Crystals of space group P-3m1: elastic constant C44, effective electron mass and elastic constant C12

Below are the elastic constant C44, effective electron mass and elastic constant C12 of 10 crystals of space group P-3m1, each obtained from a PBEsol calculation in SIESTA 5.4.2.

```
crystal    C44 (GPa)  electron mass (mₑ)  C12 (GPa)
Sc2InN3        104.8                0.49     109.40
ScGaCu2O4       21.3                0.46      77.62
Ba2SrO3         51.4                0.48      50.48
SrAg2S2         28.3                0.15      47.49
SrAg2Se2        15.4                0.09      44.41
CaMg2As2        42.9                0.34      37.36
CaMg2Bi2        27.1                0.04      27.43
KAu3Se2         17.3                0.24      26.00
Cs3As2Cl9       11.3                0.47      12.86
CsKBr2           9.8                0.37      12.72
```

For Sc2InN3 the elastic constant C12 is 109.40 GPa, the highest elastic constant C12 listed. For CsKBr2 it is 12.72 GPa, the lowest elastic constant C12 listed. A higher elastic constant C44 mostly goes with a higher elastic constant C12 in this table. CaMg2As2 runs against this: its elastic constant C44 is higher than that of ScGaCu2O4 (42.9 GPa against 21.3 GPa), yet its elastic constant C12 is lower (37.36 GPa against 77.62 GPa).